The table lists density of states near the Fermi level and defect formation energy for 13 point defects in crystals that contain titanium, calculated with PBE in the unnamed code.

| crystal | crystal structure | defect | DOS within 0.4 eV of the Fermi level (states/eV per atom) | defect formation energy (eV) |
|---|---|---|---|---|
| TiNbMo2 | C2/m | Ti-on-Mo antisite, cell of 32 atoms | 1.1 | 0.09 |
| TiCoSi | P-62m | Co-on-Si antisite (next to 6 Co and 3 Ti), cell of 27 atoms | 0.8 | 1.85 |
| TiSi | Cmmm | Si-on-Ti antisite, cell of 32 atoms | 0.6 | 0.24 |
| TiNbSiGe | Cm | Ge vacancy, cell of 31 atoms | 0.6 | 2.07 |
| Ti5SnN6 | C2/m | Sn-on-Ti antisite (site 2 of 3), cell of 24 atoms | 0.5 | 6.66 |
| HfTiSi2 | P2_1/m | Ti vacancy, cell of 31 atoms | 0.4 | 3.22 |
| TiMn2B6 | R-3m | H interstitial, cell of 37 atoms | 0.4 | 1.86 |
| TiVW2O8 | Immm | Ti-on-W antisite, cell of 36 atoms | 0.4 | -2.99 |
| Zr2Ti3N5 | R-3m | Zr-on-Ti antisite (site 1 of 2), cell of 40 atoms | 0.4 | 0.11 |
| Ba3Ti2TaO9 | P-3m1 | O vacancy (next to 1 Ta and 1 Ti), cell of 29 atoms | 0.3 | 6.06 |
| TiCoNiSi6 | P3m1 | H interstitial, cell of 37 atoms | 0.3 | 0.46 |
| Hf2TiCN2 | Imm2 | Hf-on-Ti antisite, cell of 30 atoms | 0.3 | -0.13 |
| ZrTi2C3 | P-3m1 | C vacancy (next to 6 Ti), cell of 23 atoms | 0.3 | 0.90 |

Defect formation energy ranges from -2.99 eV for the Ti-on-W antisite in TiVW2O8 to 6.66 eV for the Sn-on-Ti antisite in Ti5SnN6. From these data, no systematic connection between density of states near the Fermi level and defect formation energy can be stated.